Volume per atom and Debye temperature for crystals of 5 elements

For 11 crystals of 5 elements, the volume per atom and Debye temperature were calculated in SevenNet at the SevenNet-0 level and are listed in the table.

| crystal | structure | volume per atom (Å³) | elastic Debye temperature (K) |
|---|---|---|---|
| ZrHfSiGeO8 | Imm2 | 10.9 | 614.78 |
| HfSiGePbO8 | P-1 | 11.1 | 510.97 |
| YScSiGeO7 | P1 | 13.0 | 503.57 |
| BaSrHfSnO6 | R-3m | 14.4 | 477.53 |
| SrHf2Si6PbO18 | P312 | 14.0 | 434.48 |
| LuAlGaInO6 | Cm | 12.0 | 422.81 |
| Sc2Al3InCd3O12 | Cm | 12.4 | 387.48 |
| Al3In3SbAs3P2 | P31m | 26.3 | 254.79 |
| Sr5CaGeSnO2 | Amm2 | 26.3 | 251.31 |
| ScAlGaInSe6 | R3 | 23.7 | 213.03 |
| Cs2CdPbBrCl5 | Pmmm | 34.9 | 150.45 |

There is a general tendency for the volume per atom to be smaller in crystals where the Debye temperature is higher. The tendency does not hold for BaSrHfSnO6 and Sc2Al3InCd3O12. With a Debye temperature of 477.53 K against 387.48 K, BaSrHfSnO6 still has a volume per atom of 14.4 Å³, which is larger than the 12.4 Å³ of Sc2Al3InCd3O12. Among the 8 crystals that contain oxygen, the Debye temperature averages 450.37 K. The other crystals average 206.09 K.